## Crystals that contain oxygen compared by mean nearest-neighbour distance and band gap

For this comparison I took 11 crystals that contain oxygen and calculated their mean nearest-neighbour distance and band gap with PBEsol, using VASP.

| crystal | mean nearest-neighbour distance (Å) | band gap (eV) |
|---|---|---|
| BaSrTa2O6 (Amm2) | 2.164 | 0.000 |
| TaSbO (C2/m) | 2.153 | 0.000 |
| ScNbSn2O6 (P4/mmm) | 2.127 | 1.033 |
| SrTaNO2 (C2/m) | 2.122 | 1.024 |
| Ti2Pb3O7 (I4/mmm) | 2.120 | 1.421 |
| Sr4MgTi3O10 (I-4m2) | 2.093 | 0.000 |
| Ag3SbO4 (P-43n) | 2.076 | 0.000 |
| TaAsO4 (Cmmm) | 2.004 | 0.752 |
| TaNbAg2O6 (Amm2) | 1.964 | 1.329 |
| VMnO3 (R32) | 1.960 | 0.000 |
| VRuO4 (P2_1/c) | 1.929 | 0.000 |

The mean nearest-neighbour distances range from 1.929 Å for VRuO4 up to 2.164 Å for BaSrTa2O6. In this table I find no clear connection between the band gap and the mean nearest-neighbour distance. With PBEsol, calculated band gaps usually come out smaller than the measured values.